### Density of states near the Fermi level and mean nearest-neighbour distance for a set of crystals that contain titanium

Calculations with rev-vdW-DF2 in VASP were performed for 12 crystals that contain titanium, and the resulting density of states near the Fermi level and mean nearest-neighbour distance are collected in the table below.

| crystal | DOS within 0.2 eV of the Fermi level (states/eV per atom) | mean nearest-neighbour distance (Å) |
|---|---|---|
| TiBeTeC (R3m) | 0.692 | 2.04 |
| TiWTe2S2 (P-6m2) | 0.649 | 2.61 |
| TiV2S6 (P-31m) | 0.598 | 2.36 |
| TiTeS (P3m1) | 0.508 | 2.60 |
| TiSn2Se6 (R-3) | 0.473 | 2.63 |
| TiMoSe2S2 (P-6m2) | 0.456 | 2.49 |
| TiN (rock salt) | 0.423 | 2.12 |
| HfTiSi2Ge2 (F222) | 0.349 | 2.65 |
| TiSnSe4 (P2/m) | 0.317 | 2.61 |
| TiWO4 (I-4m2) | 0.313 | 1.96 |
| Zr2TiSe6 (C2/m) | 0.175 | 2.62 |
| TiC (rock salt) | 0.150 | 2.16 |

The density of states near the Fermi level and the mean nearest-neighbour distance do not appear to be related in any clear way here.